## Point defects in crystals that contain silicon: calculated maximum shift of a host atom, outward shift of the neighbours and defect formation energy

For each of 6 point defects in crystals that contain silicon, the maximum shift of a host atom, outward shift of the neighbours and defect formation energy were calculated using PBEsol as implemented in VASP, and the results are collected in the following table.

| crystal | crystal structure | defect | max. shift of a host atom (Å) | mean outward shift of neighbours (Å) | defect formation energy (eV) |
|---|---|---|---|---|---|
| Si3Ge | C2 | Si vacancy (next to 4 Si), cell of 23 atoms | 0.6 | −0.27 | 2.8 |
| ZrHfTi2Si8 | Pm | Ti vacancy (site 2 of 2), cell of 23 atoms | 0.2 | −0.08 | 3.2 |
| Co2NiSi6 | P-3m1 | Si vacancy (next to 3 Co, 1 Ni and 6 Si), cell of 35 atoms | 0.1 | −0.01 | 2.5 |
| ZrTi3Si8 | Amm2 | Si vacancy (next to 4 Si and 4 Ti), cell of 35 atoms | 0.1 | −0.02 | 1.5 |
| Ti3IrSi4 | Pm | Si-on-Ir antisite, cell of 32 atoms | 0.3 | −0.01 | 2.3 |
| Pd5PtSi3 | Amm2 | Pd vacancy (site 3 of 3), cell of 26 atoms | 0.2 | 0.00 | 1.5 |

Across the table, the outward shift of the neighbours is largest for the Pd vacancy in Pd5PtSi3 (0.00 Å) and smallest for the Si vacancy in Si3Ge (−0.27 Å). In most cases, a crystal whose outward shift of the neighbours is larger has a defect formation energy that is lower. The Si vacancy in Co2NiSi6 and the Si vacancy in ZrTi3Si8 depart from this trend: the Si vacancy in Co2NiSi6 has the larger outward shift of the neighbours (−0.01 Å against −0.02 Å), yet its defect formation energy is higher (2.5 eV against 1.5 eV).